## Volume per atom and band gap for a set of crystals that contain sulfur

We calculated the volume per atom and band gap for 11 crystals that contain sulfur and collected the results in the table below. The method was RPBE, and the program was GPAW 26.7.0. We did not calculate the mean atomic mass. It came straight from the formula of each crystal. The volumes we obtained with RPBE were likely to be a little larger than measured ones, so the densities were likely a little too low.

| crystal | volume per atom (Å³) | mean atomic mass (u) | band gap (eV) |
|---|---|---|---|
| Ni2SeS (P-6m2) | 14.85 | 57 | 0.00 |
| Hg3TeSeS (P3m1) | 32.80 | 140 | 0.00 |
| Ge2TeS (P4/mmm) | 24.59 | 76 | 0.00 |
| PbS (rock salt) | 27.99 | 120 | 0.65 |
| MgHgS2 (P-4m2) | 25.84 | 72 | 1.19 |
| Zn4Se3S (P-43m) | 23.49 | 66 | 1.34 |
| CdZnS2 (P-4m2) | 23.77 | 60 | 1.43 |
| Zn4SeS3 (P-43m) | 21.74 | 55 | 1.75 |
| ZnS (zinc blende) | 20.90 | 49 | 2.02 |
| MgS (rock salt) | 18.32 | 28 | 2.87 |
| ZnBeS2 (P-4m2) | 17.77 | 35 | 3.23 |

Next we compared the mean atomic mass with the band gap. Crystals with a higher mean atomic mass mostly had a smaller band gap, though not in every case. The trend did not hold for every pair. MgHgS2 had the higher mean atomic mass (72 u against 57 u), yet its band gap (1.19 eV) was larger than that of Ni2SeS (0.00 eV).